Nitrogen-doped crystals, calculated change in volume per atom, maximum atomic spin moment and maximum gap near the Fermi level

The table lists the change in volume per atom, maximum atomic spin moment and maximum gap near the Fermi level of 10 nitrogen-doped crystals, calculated with r2SCAN in the unnamed plane-wave code.

```
crystal,crystal structure,defect,change in volume (%),max. spin moment of an atom (μB),max. gap near the Fermi level (eV)
MnIn2O4,spinel,"N-doped, cell of 28 atoms",-0.755,4.077,0.340
TiSiC2,R3m,"N-doped, cell of 48 atoms",-0.352,0.076,0.518
ZnCr2O4,I4_1/amd,"N-doped, cell of 28 atoms",-0.257,2.406,1.569
Zn4SiSnO8,F-43m,"N-doped, cell of 56 atoms",0.060,0.395,1.367
B4C,R-3m,"N-doped, cell of 60 atoms",0.126,0.373,0.847
Ta2O5,Cmmm,"N-doped, +1.5% biaxial strain in the (001) plane, cell of 28 atoms",0.138,0.628,1.921
ThO2,fluorite,"N-doped, cell of 24 atoms",0.478,0.605,4.144
SiO2,rutile,"N-doped, +1% biaxial strain in the (001) plane, cell of 24 atoms",0.555,0.597,4.216
Sc2O3,C2/m,"N-doped, cell of 30 atoms",0.653,0.628,2.307
SrWO4,I4_1/a,"N-doped, cell of 24 atoms",0.813,0.551,2.860
```

Change in volume per atom does not follow maximum atomic spin moment in any clear way across these crystals. The largest maximum atomic spin moment in the table belongs to N-doped MnIn2O4 (4.077 μB), the smallest to N-doped TiSiC2 (0.076 μB).